### Minimum direct gap and volume per atom, calculated for crystals that contain titanium

Using PBE in VASP, the minimum direct gap and volume per atom were calculated for 10 crystals that contain titanium, and the results are tabulated below.

```
crystal               minimum direct gap (eV)  volume per atom (Å³)
HfTiSi2O8 (I-4m2)                        2.62                 10.50
Zr2TiSiO8 (Cmm2)                         2.15                 11.14
TiZnBi2O6 (P4mm)                         2.28                 14.05
ScTiTaO6 (P4_2nm)                        2.37                 11.64
Sc2TiPbO6 (R32)                          1.97                 13.15
Ba2SrTi3O9 (Cm)                          2.57                 13.01
TiGeO4 (P6_3mc)                          4.26                 23.13
TiPbSO2 (P4/mmm)                         0.30                 15.72
BaTiO3 (R-3)                             3.55                 14.89
NaLi2TiCuSe4 (P-42m)                     1.86                 25.26
```

TiGeO4 has the largest minimum direct gap (4.26 eV), while TiPbSO2 has the smallest minimum direct gap (0.30 eV). The data show no evident relation between the volume per atom and the minimum direct gap.